Results for point defects in crystals that contain tin: distance to the site's neighbours and density of states near the Fermi level

We calculate the distance to the site's neighbours and density of states near the Fermi level of 9 point defects in crystals that contain tin with LDA in CP2K, and the table below gives the results.

| crystal | crystal structure | defect | mean distance to neighbours (Å) | DOS within 0.4 eV of the Fermi level (states/eV per atom) |
|---|---|---|---|---|
| Si4Ge5Sn | R3m | Ga-doped, cell of 40 atoms | 2.397 | 0.1 |
| Si3Ge2Sn | P3m1 | In-doped, cell of 24 atoms | 2.529 | 0.1 |
| GeSn3C2 | P6_3mc | 16.7% Ga | 2.130 | 0.1 |
| Si5Sn2 | R3m | Sb-doped, cell of 42 atoms | 2.564 | 0.2 |
| CdSnSe2 | P4/mmm | Ga-doped, cell of 32 atoms | 2.932 | 0.2 |
| Si3Ge2SnC2 | Pmm2 | 12.5% Bi, +3% biaxial strain in the (001) plane | 2.679 | 0.2 |
| AgSnSe2 | R-3m | 14.3% Ti | 2.596 | 0.3 |
| Sn | P6_3/mmc | 12.5% Sb | 2.829 | 0.3 |
| SnSb2Te2Se2 | R-3m | Ga-doped, cell of 28 atoms | 2.770 | 0.4 |

As a tendency, the table pairs a larger distance to the site's neighbours with a higher density of states near the Fermi level. The tendency does not hold for Ga-doped CdSnSe2 and AgSnSe2 with 14.3% Ti. Although Ga-doped CdSnSe2 has the larger distance to the site's neighbours of the two, 2.932 Å against 2.596 Å, its density of states near the Fermi level of 0.2 states/eV per atom is lower than the 0.3 states/eV per atom of AgSnSe2 with 14.3% Ti. Among the crystals that contain germanium, 4 in all, the mean distance to the site's neighbours is 2.434 Å. For the rest it is 2.738 Å. Ga-doped CdSnSe2 has the largest distance to the site's neighbours in the table, 2.932 Å, and GeSn3C2 with 16.7% Ga has the smallest distance to the site's neighbours, 2.130 Å.